**Selected indium-doped crystals that contain tin: calculated distance to the site's neighbours, substitution energy and change in volume per atom**

The table lists the distance to the site's neighbours, substitution energy and change in volume per atom of 9 indium-doped crystals that contain tin, calculated with PBE in GPAW.

<table>
<tr><th>crystal</th><th>crystal structure</th><th>defect</th><th>mean distance to neighbours (Å)</th><th>substitution energy (eV)</th><th>change in volume (%)</th></tr>
<tr><td>Ge2SnTe3</td><td>Cm</td><td>In-doped, cell of 24 atoms</td><td>3.18</td><td>0.1</td><td>−1.4</td></tr>
<tr><td>SnSe</td><td>rock salt</td><td>In-doped, cell of 32 atoms</td><td>3.03</td><td>0.1</td><td>−0.4</td></tr>
<tr><td>SiGe2Sn</td><td>P3m1</td><td>In-doped, cell of 36 atoms</td><td>2.67</td><td>0.0</td><td>1.3</td></tr>
<tr><td>Ge2Sn</td><td>P3m1</td><td>In-doped, cell of 24 atoms</td><td>2.63</td><td>0.2</td><td>−0.2</td></tr>
<tr><td>BeSnAs2</td><td>R3m</td><td>In-doped, cell of 28 atoms</td><td>2.63</td><td>0.1</td><td>−0.1</td></tr>
<tr><td>Cs2SnCl6</td><td>Fm-3m</td><td>In-doped, cell of 36 atoms</td><td>2.55</td><td>1.6</td><td>−0.3</td></tr>
<tr><td>SiSnC2</td><td>P3m1</td><td>In-doped, cell of 36 atoms</td><td>2.18</td><td>1.1</td><td>0.0</td></tr>
<tr><td>Ba2SnO4</td><td>I4/mmm</td><td>In-doped, cell of 35 atoms</td><td>2.18</td><td>2.3</td><td>1.0</td></tr>
<tr><td>HfGeSn2O8</td><td>Immm</td><td>In-doped, cell of 24 atoms</td><td>2.16</td><td>2.2</td><td>1.4</td></tr>
</table>

In-doped Ge2SnTe3 has the largest distance to the site's neighbours in the table, 3.18 Å. The smallest is that of In-doped HfGeSn2O8, 2.16 Å. The table shows a broad inverse relation between substitution energy and distance to the site's neighbours: a higher substitution energy usually accompanies a smaller distance to the site's neighbours. Counter to this, In-doped Ge2SnTe3 combines a higher substitution energy than In-doped SiGe2Sn (0.1 eV against 0.0 eV) with a larger distance to the site's neighbours (3.18 Å against 2.67 Å).

All defects are taken as neutral, and their energies are for atoms exchanged with the pure elements.